Data for crystals of space group Pm: calculated density, formation energy and volume per atom

We calculated the density, formation energy and volume per atom of 18 crystals of space group Pm with PBEsol. The calculations were run in the unnamed plane-wave code, and the results are collected in the table below. Unlike the other columns, the mean atomic mass was not calculated but simply taken from the formula.

```
crystal	mean atomic mass (u)	density (g/cm³)	formation energy (eV/atom)	volume per atom (Å³)
GeSn2Pb4C	143.86	9.0	0.41	26.555
GaIn3Sb4	112.65	5.7	-0.07	33.021
PdIr3Si2Ge2	110.56	12.4	-0.57	14.863
Ta3IrSi4	105.93	11.8	-0.40	14.909
Ga2Pd3PtGe2	99.88	10.6	-0.59	15.625
Si3GeSn2Sb8	97.74	5.4	0.25	30.187
NiPd2PtGe4	94.64	10.3	-0.47	15.255
Ti5Ni4Pt4Ge3	92.02	10.9	-0.63	14.042
Pd8Si3Ge	84.02	9.8	-0.71	14.182
Pd2SiGe	78.39	8.6	-0.57	15.173
Co3Mo3Si2Sn2	75.82	8.4	-0.12	15.003
Ti2PdIrSi4	63.34	7.4	-0.59	14.177
Al2Ga4Sb3N3	61.68	5.5	-0.28	18.738
Nb3CoNi4Si4	57.06	7.5	-0.68	12.679
SiSn5N8	52.41	5.7	0.05	15.161
Ni8Si5Ge3	51.74	7.0	-0.50	12.293
Al6In2As5N3	50.51	4.6	-0.43	18.226
Sc3B5As8	49.27	5.0	-0.21	16.382
```

Among these crystals the volume per atom is largest for GaIn3Sb4 and smallest for Ni8Si5Ge3, with values of 33.021 Å³ and 12.293 Å³. Broadly, the formation energy follows the volume per atom: a larger volume per atom mostly goes with a higher formation energy. Compare Ga2Pd3PtGe2 with Ta3IrSi4: the volume per atom of Ga2Pd3PtGe2 is larger (15.625 Å³ against 14.909 Å³), while its formation energy is lower (-0.59 eV/atom against -0.40 eV/atom). This runs against the tendency. Although the volume per atom of NiPd2PtGe4 (15.255 Å³) is close to that of SiSn5N8 (15.161 Å³), their formation energies are well apart, at -0.47 eV/atom and 0.05 eV/atom.